### Calculated effective hole mass and formation energy of crystals that contain aluminium

The values in the table below are the effective hole mass and formation energy of 10 crystals that contain aluminium, calculated with PBEsol using VASP. Unlike the other columns, the mean atomic mass was not calculated but simply taken from the formula. These calculations do not settle whether each of these crystals can be made, and some of them exist only on paper.

```
crystal,structure,hole mass (mₑ),mean atomic mass (u),formation energy (eV/atom)
AlIn2N3,Cmc2_1,0.29,49.8,-0.5169
AlGa2As2P,P1,0.17,57.9,-0.3763
BaSr2Al3Ge3H3,R3,0.75,51.2,-0.5535
AlB5O,C2/m,0.36,13.9,-0.5265
YAl4N5,Immm,0.45,26.7,-1.2823
Al2InSbP2,I-4m2,0.21,58.7,-0.2545
Y3Sc2Al3N8,Cm,0.46,34.4,-1.5480
Al5In3P8,Cm,0.29,45.4,-0.4227
Al2CdSe4,spinel,0.53,68.9,-0.7728
LaSc3Al4O12,Im-3m,0.69,28.7,-3.0929
```

The effective hole mass tends to move opposite to the formation energy, in the sense that crystals whose formation energy is higher mostly have a smaller effective hole mass. Not every pair fits, though. BaSr2Al3Ge3H3 has a formation energy of -0.5535 eV/atom and Y3Sc2Al3N8 one of -1.5480 eV/atom, so BaSr2Al3Ge3H3 is the one with the higher formation energy, and still its effective hole mass of 0.75 mₑ is larger than the 0.46 mₑ of Y3Sc2Al3N8.